**Table of elastic constant C33 and Debye temperature for crystals that contain gallium**

The elastic constant C33 and Debye temperature given here for 12 crystals that contain gallium come from PBEsol calculations in the unnamed code.

| crystal | structure | C33 (GPa) | elastic Debye temperature (K) |
|---|---|---|---|
| GaInBiAs | R3m | 87.04 | 197.17 |
| GaInSe3 | R32 | 100.91 | 204.16 |
| Cs2LiGaH6 | P-3m1 | 67.42 | 261.28 |
| Al3GaCd4As4S4 | R3m | 124.40 | 291.00 |
| GaInS3 | R32 | 130.99 | 302.25 |
| Ga6SbP5 | P3m1 | 163.63 | 365.09 |
| AlGa8Ni6 | R-3 | 313.78 | 440.81 |
| Cr2Ga | I4/mmm | 303.22 | 527.58 |
| Sc3Al3Ga2Ni | P-62m | 177.58 | 534.89 |
| AlGaIn2O6 | P-6m2 | 297.68 | 542.21 |
| Ga3InN4 | I4/mmm | 345.87 | 625.98 |
| Ga3AlN4 | R-3m | 554.11 | 787.60 |

As a rule, the Debye temperature is higher where the elastic constant C33 is higher. AlGa8Ni6 is an exception: its elastic constant C33 is higher than that of Sc3Al3Ga2Ni (313.78 GPa against 177.58 GPa), yet its Debye temperature is lower (440.81 K against 534.89 K). Mean Debye temperature: 519.30 K for the 5 crystals that contain aluminium, 354.79 K for the rest. Ga3AlN4 has the highest Debye temperature in the table (787.60 K), GaInBiAs the lowest Debye temperature (197.17 K).